**Table of c-axis phonon-limited resistivity at 300 K, Fermi velocity, density and lattice parameter a for crystals of the NiAs type**

Using the unnamed code with r2SCAN, we calculated the c-axis phonon-limited resistivity at 300 K, Fermi velocity, density and lattice parameter a of 13 crystals of the NiAs type. The table summarises these values.

```
crystal,c-axis phonon-limited resistivity at 300 K (μΩ cm),mean Fermi velocity (×10⁵ m/s),density (g/cm³),a (Å)
AlRu,1.72,6.6,7.692,2.8685
TiAl,60.04,3.2,3.745,2.8837
AlAg,10.28,8.6,6.793,2.9255
VP,21.57,2.4,5.120,3.1491
WP,13.07,7.2,12.348,3.2239
TiS,46.84,2.7,4.474,3.2686
HfS,29.56,5.3,10.311,3.3323
LaH,44.60,3.2,6.377,3.5096
ScS,19.69,3.9,3.548,3.6172
ScSe,24.00,4.1,4.983,3.8071
PdSe,30.07,5.1,8.369,3.8316
NiSn,11.80,7.2,8.663,3.9461
LaS,26.93,3.9,5.405,4.0598
```

There is a general tendency for the c-axis phonon-limited resistivity at 300 K to be lower in crystals whose Fermi velocity is higher. Not every pair follows this. Although PdSe has a higher Fermi velocity than VP (5.1 ×10⁵ m/s against 2.4 ×10⁵ m/s), its c-axis phonon-limited resistivity at 300 K is higher (30.07 μΩ cm against 21.57 μΩ cm). Among these crystals, TiAl has the highest c-axis phonon-limited resistivity at 300 K, at 60.04 μΩ cm, and AlRu the lowest c-axis phonon-limited resistivity at 300 K, at 1.72 μΩ cm.